Here are the electron affinity, band gap and ionisation energy of 11 films with (11-20) faces. None of these values is taken from experiment: each comes from my own r2SCAN calculation in the unnamed code.

| crystal | crystal structure | film | electron affinity (eV) | band gap (eV) | ionisation energy (eV) |
|---|---|---|---|---|---|
| La2MgHfO6(11-20) | R-3 | 8.6 Å | 1.84 | 4.13 | 5.967 |
| CdS(11-20) | wurtzite | 4.2 Å | 3.66 | 2.75 | 6.405 |
| MgCdSe2(11-20) | R3m | 8.6 Å | 3.81 | 2.48 | 6.287 |
| CuScO2(11-20) | R-3m | 8.0 Å | 1.68 | 2.47 | 4.150 |
| ZnCdSe2(11-20) | P3m1 | 6.2 Å | 3.73 | 2.36 | 6.095 |
| ZnAlPS(11-20) | R3m | 9.6 Å | 3.92 | 2.14 | 6.054 |
| Ge3Sn(11-20) | P3m1 | 6.2 Å, H-capped | 3.08 | 2.02 | 5.100 |
| Al2InN3(11-20) | P3m1 | 9.8 Å | 3.80 | 1.51 | 5.310 |
| AlInP2(11-20) | P3m1 | 6.0 Å | 4.34 | 1.46 | 5.795 |
| InN(11-20) | wurtzite | 9.0 Å | 4.87 | 0.56 | 5.436 |
| Si2GeC(11-20) | P3m1 | 8.5 Å | 4.42 | 0.15 | 4.576 |

Among these crystals, the electron affinity of InN(11-20) is largest, at 4.87 eV, while that of CuScO2(11-20) is smallest, at 1.68 eV. Crystals with a larger electron affinity mostly have a smaller band gap. Not every pair follows this. For MgCdSe2(11-20) the electron affinity is 3.81 eV and for Ge3Sn(11-20) it is 3.08 eV, so MgCdSe2(11-20) has the larger electron affinity, yet the band gap of MgCdSe2(11-20), 2.48 eV, is larger than that of Ge3Sn(11-20), 2.02 eV. Likewise, CdS(11-20) has a larger electron affinity than CuScO2(11-20) (3.66 eV against 1.68 eV), but I find its band gap to be larger: 2.75 eV against 2.47 eV. I average the electron affinity separately: 4.34 eV for the 3 crystals that contain indium, and 3.27 eV for the rest.